This page collects calculated lattice parameter b, mean nearest-neighbour distance and formation energy for 11 crystals of space group Ima2 that contain gallium. The calculations used PET-OMAD-S as implemented in UPET 0.3.1.

| crystal | b (Å) | mean nearest-neighbour distance (Å) | formation energy (eV/atom) |
|---|---|---|---|
| GaInSb2 | 8.9493 | 2.70 | −0.08 |
| GaAgTe2 | 8.8382 | 2.65 | −0.16 |
| GaAlSb2 | 8.6755 | 2.65 | −0.12 |
| GaInSbAs | 8.6059 | 2.58 | −0.14 |
| GaInSbP | 8.4556 | 2.51 | −0.13 |
| GaInTeSe | 8.1608 | 2.69 | −0.36 |
| Al2GaInAsP3 | 7.9461 | 2.40 | −0.39 |
| Ga2AsP | 7.8487 | 2.38 | −0.35 |
| GaAlP2 | 7.7150 | 2.36 | −0.48 |
| ZrHfGa | 6.6281 | 2.78 | −0.47 |
| GaAlN2 | 6.2762 | 1.91 | −1.04 |

Across the table the lattice parameter b ranges from 6.2762 Å for GaAlN2 to 8.9493 Å for GaInSb2. There is a general tendency for the formation energy to be higher in crystals where the lattice parameter b is larger. The tendency does not hold for GaAgTe2 and GaInSbP. With a lattice parameter b of 8.8382 Å against 8.4556 Å, GaAgTe2 still has a formation energy of −0.16 eV/atom, which is lower than the −0.13 eV/atom of GaInSbP.